**Calculated density of states near the Fermi level and work function of films with (100) faces**

The table lists the density of states near the Fermi level and work function of 14 films with (100) faces, calculated with rev-vdW-DF2 in CP2K. The structures used here are those obtained from an earlier relaxation with PBE.

```json
[
  {"crystal": "PtIr(100)", "crystal structure": "C2/m", "film": "9.0 Å", "DOS within 0.2 eV of the Fermi level (states/eV per atom)": 1.47, "work function (eV)": 5.86},
  {"crystal": "Ti2SiGe3(100)", "crystal structure": "C2", "film": "6.5 Å", "DOS within 0.2 eV of the Fermi level (states/eV per atom)": 0.68, "work function (eV)": 4.50},
  {"crystal": "TiGaSb(100)", "crystal structure": "Fdd2", "film": "5.3 Å", "DOS within 0.2 eV of the Fermi level (states/eV per atom)": 0.81, "work function (eV)": 4.50},
  {"crystal": "TaNbN2(100)", "crystal structure": "Imm2", "film": "8.9 Å", "DOS within 0.2 eV of the Fermi level (states/eV per atom)": 0.54, "work function (eV)": 4.49},
  {"crystal": "NbWSi4(100)", "crystal structure": "C2/m", "film": "16.1 Å", "DOS within 0.2 eV of the Fermi level (states/eV per atom)": 0.46, "work function (eV)": 4.43},
  {"crystal": "Ta2Se(100)", "crystal structure": "P4/nmm", "film": "6.7 Å", "DOS within 0.2 eV of the Fermi level (states/eV per atom)": 0.93, "work function (eV)": 4.16},
  {"crystal": "ZrTiMo2Si4(100)", "crystal structure": "–", "film": "8 Å, Zr at the surface", "DOS within 0.2 eV of the Fermi level (states/eV per atom)": 0.62, "work function (eV)": 4.09},
  {"crystal": "AlIn6(100)", "crystal structure": "C2/m", "film": "11.7 Å", "DOS within 0.2 eV of the Fermi level (states/eV per atom)": 0.50, "work function (eV)": 4.06},
  {"crystal": "LaIrGe3(100)", "crystal structure": "I4mm", "film": "11.2 Å", "DOS within 0.2 eV of the Fermi level (states/eV per atom)": 0.36, "work function (eV)": 4.05},
  {"crystal": "LaCu2Ge2(100)", "crystal structure": "I4/mmm", "film": "6.4 Å", "DOS within 0.2 eV of the Fermi level (states/eV per atom)": 0.57, "work function (eV)": 4.02},
  {"crystal": "HfTiN2(100)", "crystal structure": "P4/nmm", "film": "7.8 Å", "DOS within 0.2 eV of the Fermi level (states/eV per atom)": 0.53, "work function (eV)": 3.81},
  {"crystal": "Zr2Au(100)", "crystal structure": "I4/mmm", "film": "9.9 Å", "DOS within 0.2 eV of the Fermi level (states/eV per atom)": 1.00, "work function (eV)": 3.68},
  {"crystal": "YScPb(100)", "crystal structure": "I4/mmm", "film": "6.7 Å", "DOS within 0.2 eV of the Fermi level (states/eV per atom)": 1.55, "work function (eV)": 3.62},
  {"crystal": "CaYAgGe(100)", "crystal structure": "C2/m", "film": "16.6 Å", "DOS within 0.2 eV of the Fermi level (states/eV per atom)": 0.63, "work function (eV)": 3.04}
]
```

No clear relation between work function and density of states near the Fermi level is evident in this table. Although their work function is almost equal, at 3.68 eV for Zr2Au(100) and 3.62 eV for YScPb(100), the two differ markedly in density of states near the Fermi level: 1.00 states/eV per atom against 1.55 states/eV per atom. The largest work function in the table belongs to PtIr(100) (5.86 eV). The smallest belongs to CaYAgGe(100) (3.04 eV).